Calculated with PBEsol in GPAW: defect formation energy and gap between filled and empty levels for 10 point defects in crystals that contain zinc.

| crystal | crystal structure | defect | defect formation energy (eV) | gap between filled and empty levels (eV) |
|---|---|---|---|---|
| ZnCd3Se2S2 | R3m | Zn-on-Cd antisite (site 1 of 3), cell of 32 atoms | -0.13 | 0.660 |
| Mg5ZnS6 | Cmmm | Mg vacancy (site 3 of 3), cell of 23 atoms | 5.10 | 0.000 |
| Zn3HgS4 | P3m1 | Hg-on-Zn antisite (site 1 of 6), cell of 48 atoms | 1.24 | 0.698 |
| ZnS | I-4m2 | S vacancy, −1% biaxial strain in the (001) plane, cell of 31 atoms | 3.70 | 2.255 |
| ZnCu2GeTe4 | I-42m | Cu-on-Ge antisite, −0.5% biaxial strain in the (001) plane, cell of 32 atoms | 0.45 | 0.000 |
| ZnCdSe2 | R3m | Se vacancy (next to 1 Cd and 3 Zn), +2% biaxial strain in the (0001) plane, cell of 27 atoms | 3.16 | 1.283 |
| ZnSiO3 | C2/m | Cu interstitial, cell of 31 atoms | 3.56 | 0.000 |
| RbZn4As3 | P4/mmm | Zn-on-As antisite (4-fold site), cell of 32 atoms | 1.96 | 0.000 |
| ZnTe | I-4m2 | Zn vacancy, +1.5% biaxial strain in the (001) plane, cell of 31 atoms | 2.33 | 0.000 |
| ZnGeO3 | R-3 | Zn-on-Ge antisite, cell of 40 atoms | 4.40 | 0.199 |

Crystals that contain sulfur (4 of them) average 0.903 eV in gap between filled and empty levels. The others average 0.247 eV. In this set, gap between filled and empty levels does not follow defect formation energy in any clear way. The defect energies are for neutral defects, with atoms exchanged with the pure elements.